**Maximum gap near the Fermi level and distance to the site's neighbours across point defects in crystals that contain magnesium**

Below you'll find maximum gap near the Fermi level and distance to the site's neighbours for 9 point defects in crystals that contain magnesium. These are calculated values (PBEsol, run in VASP 6.6.1).

| crystal | crystal structure | defect | max. gap near the Fermi level (eV) | mean distance to neighbours (Å) |
|---|---|---|---|---|
| Mg2ZnCdTe4 | Cm | 25% In | 0.55 | 2.93 |
| CaMg2Sb2 | P-3m1 | 8.33% Ge | 0.60 | 2.87 |
| Mg3Zn5Te8 | Pmm2 | Ag-doped, cell of 32 atoms | 1.03 | 2.71 |
| MgHgTeSe | Pmm2 | 12.5% P | 0.48 | 2.47 |
| MgZnSn2O6 | R3 | Bi-doped, cell of 40 atoms | 0.99 | 2.24 |
| MgO | rock salt | F-doped, cell of 32 atoms | 4.09 | 2.22 |
| Mg2ZnO3 | I4/mmm | 16.7% N, +0.75% biaxial strain in the (001) plane | 2.13 | 2.13 |
| MgPbO3 | R3c | Ga-doped, cell of 40 atoms | 0.86 | 2.03 |
| MgCdO2 | P-4m2 | Cu-doped, cell of 32 atoms | 0.21 | 1.98 |

There's no clear trend linking the distance to the site's neighbours to the maximum gap near the Fermi level among these crystals.